## Calculated volume per atom and density of crystals of space group P6_3/mmc

For 14 crystals of space group P6_3/mmc, the volume per atom and density were calculated with PBE using the unnamed plane-wave code. The results are given below. The mean atomic mass is derived from the formula of each crystal and is not a calculated quantity.

| crystal | volume per atom (Å³) | density (g/cm³) | mean atomic mass (u) |
|---|---|---|---|
| Al3C | 14.44 | 2.67 | 23.24 |
| SiF | 14.11 | 2.77 | 23.54 |
| CaSe | 32.28 | 3.06 | 59.52 |
| Be3Se2O | 17.51 | 3.18 | 33.50 |
| Be2Se | 13.93 | 3.85 | 32.33 |
| CrO2 | 11.46 | 4.06 | 28.00 |
| SrO | 20.66 | 4.16 | 51.81 |
| AlGaN | 13.09 | 4.68 | 36.90 |
| KMo2 | 23.82 | 5.37 | 77.00 |
| YZr3 | 25.10 | 6.00 | 90.64 |
| GeSe3 | 21.38 | 6.01 | 77.39 |
| AlNi3 | 11.35 | 7.43 | 50.77 |
| FePt | 16.94 | 12.30 | 125.46 |
| Fe2Pt | 13.57 | 12.51 | 102.26 |

The highest density in the table belongs to Fe2Pt, at 12.51 g/cm³. The lowest density belongs to Al3C, at 2.67 g/cm³. As a rule, though with exceptions, the crystals with a higher density also have a higher mean atomic mass. The tendency does not hold for CrO2 and CaSe. The density of CrO2 is higher, 4.06 g/cm³ against 3.06 g/cm³, but its mean atomic mass, 28.00 u, is lower than that of CaSe, 59.52 u. For CaSe the mean atomic mass is the higher, yet the density is the lower. This is explained by the volume per atom: 32.28 Å³ for CaSe, compared with 11.46 Å³ for CrO2.